### Calculated ionisation energy and electron affinity: films that contain phosphorus

Here we have 7 films that contain phosphorus, and for each one the table lists the ionisation energy and electron affinity, all calculated with vdW-DF-cx in VASP. One thing to keep in mind is that the structures were relaxed beforehand with a different method, PBE.

| crystal | crystal structure | film | ionisation energy (eV) | electron affinity (eV) |
|---|---|---|---|---|
| Al5As2P3(100) | Imm2 | 7.9 Å | 5.690 | 4.352 |
| AlIn2P3(11-20) | P3m1 | 8.2 Å | 5.509 | 4.067 |
| TaNbAsP(010) | Imm2 | 3.4 Å | 4.969 | 4.878 |
| BaGaCuP2(100) | I-4m2 | 7.9 Å | 3.757 | 3.507 |
| AlGaTlP3(010) | Imm2 | 8.0 Å | 5.260 | 4.172 |
| AlPO4(001) | P2_1 | 13.5 Å | 7.903 | 3.418 |
| AuPS4(100) | I-4 | 6.6 Å | 6.264 | 5.192 |

If we look down the ionisation energy column, AlPO4(001) has the highest ionisation energy, 7.903 eV, while BaGaCuP2(100) has the lowest ionisation energy, 3.757 eV. As for electron affinity and ionisation energy, I can't see a clear link between them in these numbers. Averaging the ionisation energy over the 4 crystals that contain aluminium gives 6.091 eV. Over the others it gives 4.997 eV.